The table lists 10 crystals of three elements together with their effective hole mass, effective electron mass and band gap, as calculated with r2SCAN+rVV10 in VASP 6.6.1. For the geometry, we relied on structures relaxed earlier with r2SCAN+D3(BJ). The mean atomic mass is given by the formula of each crystal and is not an output of the calculations.

| crystal | hole mass (mₑ) | electron mass (mₑ) | mean atomic mass (u) | band gap (eV) |
|---|---|---|---|---|
| Be4I5Br3 (P1) | 2.89 | 0.8 | 75.86 | 4.69 |
| SrCaBr4 (P4/nmm) | 1.40 | 0.4 | 74.55 | 3.58 |
| InB6N7 (Fmm2) | 1.17 | 0.5 | 19.84 | 3.35 |
| Sn3Se5S (P31m) | 1.07 | 0.3 | 87.01 | 1.02 |
| ScB6N7 (Fmm2) | 1.04 | 0.7 | 14.85 | 2.03 |
| MgZnI4 (P2/m) | 0.70 | 0.5 | 99.55 | 2.41 |
| WMo3S8 (Cm) | 0.70 | 0.7 | 60.68 | 1.00 |
| ZrHf3Se8 (P-1) | 0.32 | 0.5 | 104.87 | 0.72 |
| In4Se3S (Cm) | 0.25 | 0.1 | 91.03 | 0.90 |
| In2TeSe (Cm) | 0.19 | 0.1 | 109.05 | 0.67 |

None of the other crystals reaches the effective hole mass of Be4I5Br3, which is 2.89 mₑ, and none goes below that of In2TeSe, which is 0.19 mₑ. As a rough rule here, the larger the effective hole mass, the larger the band gap. Compare Sn3Se5S with MgZnI4. The effective hole mass is larger for Sn3Se5S (1.07 mₑ against 0.70 mₑ), but the band gap of Sn3Se5S is smaller (1.02 eV against 2.41 eV). The 4 crystals that contain selenium have a mean effective hole mass of 0.46 mₑ, compared with 1.32 mₑ for the rest.